### Calculated lattice parameter c, density, volume per atom and Drude plasma energy for crystals of space group I4/mmm

Each row of the table is one of 8 crystals of space group I4/mmm, and the columns give the lattice parameter c, density, volume per atom and Drude plasma energy. These numbers were not measured but calculated, with r2SCAN+D3(BJ) in the unnamed code.

| crystal | c (Å) | density (g/cm³) | volume per atom (Å³) | Drude plasma energy (eV) |
|---|---|---|---|---|
| V2Ga | 8.3704 | 7.07 | 13.436 | 4.07 |
| Cu2AgPt | 6.6921 | 13.18 | 13.540 | 6.66 |
| V2Al | 8.6384 | 5.19 | 13.754 | 4.17 |
| Cu2AgAu | 6.9878 | 12.69 | 14.134 | 8.61 |
| AgPd3 | 7.9904 | 11.70 | 15.155 | 4.97 |
| V2Sn | 8.8247 | 7.94 | 15.381 | 3.94 |
| V2In | 9.3178 | 7.70 | 15.574 | 4.24 |
| AgAu3 | 8.2073 | 16.95 | 17.116 | 8.39 |

There is a tendency in the table: where the density is higher, the Drude plasma energy is usually higher as well. It is a tendency, not a strict law, so some crystals may not follow it. V2Sn does not follow this pattern. Its density of 7.94 g/cm³ is higher than the 5.19 g/cm³ of V2Al, yet its Drude plasma energy, 3.94 eV, is lower than that of V2Al (4.17 eV). We might expect a steady trend when one element moves down its group. In V2Al 4.17 eV, V2Ga 4.07 eV, V2In 4.24 eV, however, the Drude plasma energy goes up at some steps and down at others.